Calculated band gaps for crystals of space group Cm

Calculations with r2SCAN+rVV10 in VASP provide the band gaps of 7 crystals of space group Cm, which are given in the table below. Structural relaxation was carried out beforehand, with PBE. Of the quantities listed, only the mean atomic mass is obtained from the formula rather than from the calculations.

| crystal | band gap (eV) | mean atomic mass (u) |
|---|---|---|
| Hf3W4Si5 | 0.00 | 118 |
| Ge5SnTe4Se2 | 0.54 | 96 |
| Al8GaInSb10 | 1.11 | 81 |
| Al6Co2Ni3Cu | 0.00 | 43 |
| Ga3InO6 | 1.87 | 42 |
| YScAl8In2N12 | 2.92 | 31 |
| Sc2SiGeO7 | 4.95 | 28 |

A tendency can be seen in the table: a larger band gap mostly comes with a lower mean atomic mass. Not every pair follows this pattern. For Ge5SnTe4Se2 the band gap is 0.54 eV and for Al6Co2Ni3Cu it is 0.00 eV, so Ge5SnTe4Se2 has the larger band gap, yet the mean atomic mass of Ge5SnTe4Se2, 96 u, is higher than the 43 u of Al6Co2Ni3Cu.

Calculations such as these say nothing about whether each crystal can be made, and some of the crystals exist only on paper.